### Results for crystals of three elements: band gaps

We calculated the band gaps of 15 crystals of three elements with LDA, using GPAW, and collect the results here. All calculations start from structures relaxed with rVV10. The mean atomic mass is included for reference and follows from the formula, not from any calculation.

| crystal | structure | mean atomic mass (u) | band gap (eV) |
|---|---|---|---|
| WMoTe4 | Cm | 131.7 | 0.79 |
| Sn4Se3S | P-1 | 93.0 | 0.00 |
| Sn4Se3S | Cc | 93.0 | 0.00 |
| GeSnSe2 | Pmc2_1 | 87.3 | 0.57 |
| ReSnS4 | P-6m2 | 72.2 | 0.00 |
| AsTeS2 | P1 | 66.7 | 0.43 |
| Re3WO12 | Pmm2 | 58.4 | 0.00 |
| CuSnO2 | P4mm | 53.6 | 0.00 |
| Sc2Ge2O5 | P-3m1 | 35.0 | 1.00 |
| H3CI | P2_1/c | 28.4 | 3.11 |
| H3CBr | P2_1/c | 19.0 | 3.99 |
| ZnH6C2 | P2_1/c | 10.6 | 4.14 |
| H3CCl | P2_1/c | 10.1 | 4.96 |
| H3CF | P2_1/c | 6.8 | 6.45 |
| MgH6C2 | P2_1/c | 6.0 | 3.42 |

Crystals with a higher mean atomic mass mostly have a smaller band gap, though the trend is not strict. Compare WMoTe4 and Re3WO12. The mean atomic mass is higher for WMoTe4 (131.7 u against 58.4 u), but the band gap of WMoTe4 is larger (0.79 eV against 0.00 eV), contrary to the trend. Averaged over the 6 crystals that contain carbon, the band gap is 4.34 eV. For the rest of the table it is 0.31 eV.